Calculated outward shift of the neighbours and maximum shift of a host atom for titanium vacancies in crystals that contain nitrogen

For 12 titanium vacancies in crystals that contain nitrogen the table gives outward shift of the neighbours and maximum shift of a host atom. The numbers were calculated with GFN1-xTB, run in tblite.

```
crystal  crystal structure                                              defect  mean outward shift of neighbours (Å)  max. shift of a host atom (Å)
Ti2CN                 R-3m          Ti vacancy (next to 6 C), cell of 31 atoms                                  0.07                          0.069
Ti4CN3                Cmmm  Ti vacancy (next to 2 C and 4 N), cell of 31 atoms                                  0.08                          0.108
Ti4CN                 Cmmm  Ti vacancy (next to 1 C and 2 N), cell of 23 atoms                                  0.09                          0.114
TiN              NiAs type                        Ti vacancy, cell of 47 atoms                                  0.11                          0.117
Ti6CN5                P2/m          Ti vacancy (site 3 of 4), cell of 23 atoms                                  0.08                          0.122
Ti5C2N3               C2/m          Ti vacancy (site 1 of 3), cell of 29 atoms                                  0.11                          0.131
Ti3CN2              P2_1/m  Ti vacancy (next to 2 C and 4 N), cell of 23 atoms                                  0.09                          0.139
HfTi4N4               I4/m                        Ti vacancy, cell of 35 atoms                                  0.10                          0.148
HfTi7N4               Amm2          Ti vacancy (site 3 of 4), cell of 23 atoms                                  0.01                          0.157
HfTi4N5               C2/m          Ti vacancy (site 2 of 2), cell of 29 atoms                                  0.12                          0.159
Ti3WN4               P-3m1          Ti vacancy (site 2 of 2), cell of 31 atoms                                  0.04                          0.222
ZrTi7N4               Amm2          Ti vacancy (site 2 of 4), cell of 23 atoms                                  0.05                          0.420
```

The Ti vacancy in HfTi4N5 has the largest outward shift of the neighbours in the table, 0.12 Å, while the Ti vacancy in HfTi7N4 has the smallest, 0.01 Å. Plot maximum shift of a host atom against outward shift of the neighbours for this set and you get a scatter without an obvious trend.